Outward shift of the neighbours and defect formation energy for a set of oxygen vacancies

Values: outward shift of the neighbours and defect formation energy of 18 oxygen vacancies, obtained from MACE-MPA-0 calculations run in MACE 0.3.16.

| crystal | crystal structure | defect | mean outward shift of neighbours (Å) | defect formation energy (eV) |
|---|---|---|---|---|
| SiSn3O8 | C2/m | O vacancy (next to 1 Si), cell of 35 atoms | 0.34 | 4.2 |
| Bi2S2O | – | O vacancy, sheet, cell of 19 atoms | 0.15 | 3.3 |
| Y2O3 | R-3c | O vacancy, cell of 29 atoms | 0.15 | 0.5 |
| ScAlO3 | R3c | O vacancy, cell of 39 atoms | 0.14 | 6.4 |
| Zn2Al3InO8 | Cm | O vacancy (site 2 of 8), cell of 27 atoms | 0.12 | 5.4 |
| BaSrHf2O6 | P4/mmm | O vacancy (site 1 of 2), cell of 29 atoms | 0.07 | 6.5 |
| HfSn3O8 | P2/m | O vacancy (site 4 of 4), cell of 23 atoms | 0.05 | 4.4 |
| Al3GaO6 | Cm | O vacancy (site 5 of 6), cell of 39 atoms | 0.04 | 7.1 |
| CaLaAlO4 | I4mm | O vacancy (next to 2 Al), cell of 34 atoms | 0.04 | 6.5 |
| MgO | rock salt | O vacancy, cell of 31 atoms | 0.01 | 1.9 |
| SiGe2SnO8 | P2 | O vacancy (site 4 of 4), cell of 23 atoms | -0.02 | 4.1 |
| RhIrO4 | Cmmm | O vacancy (next to 1 Ir and 2 Rh), cell of 23 atoms | -0.02 | 3.4 |
| La3YO6 | P3m1 | O vacancy (site 6 of 6), cell of 29 atoms | -0.02 | 5.7 |
| TiSnPb2O6 | Pmm2 | O vacancy (site 4 of 5), cell of 29 atoms | -0.10 | 3.1 |
| LiCuO | Cmme | O vacancy, cell of 23 atoms | -0.13 | 4.4 |
| HfSiO4 | F-43m | O vacancy, cell of 23 atoms | -0.13 | 5.8 |
| CaGa4O7 | C2/c | O vacancy (site 4 of 4), cell of 23 atoms | -0.20 | 4.7 |
| GaInCu2O4 | P-3m1 | O vacancy (next to 1 Cu), cell of 31 atoms | -0.49 | 4.3 |

The defect formation energy ranges from 0.5 eV for the O vacancy in Y2O3 to 7.1 eV for the O vacancy in Al3GaO6. Sorting by outward shift of the neighbours gives no clear order in defect formation energy. Mean defect formation energy: 6.3 eV for the 4 crystals that contain aluminium, 4.0 eV for the rest. Defect energies are for neutral defects, with atoms exchanged with the pure elements.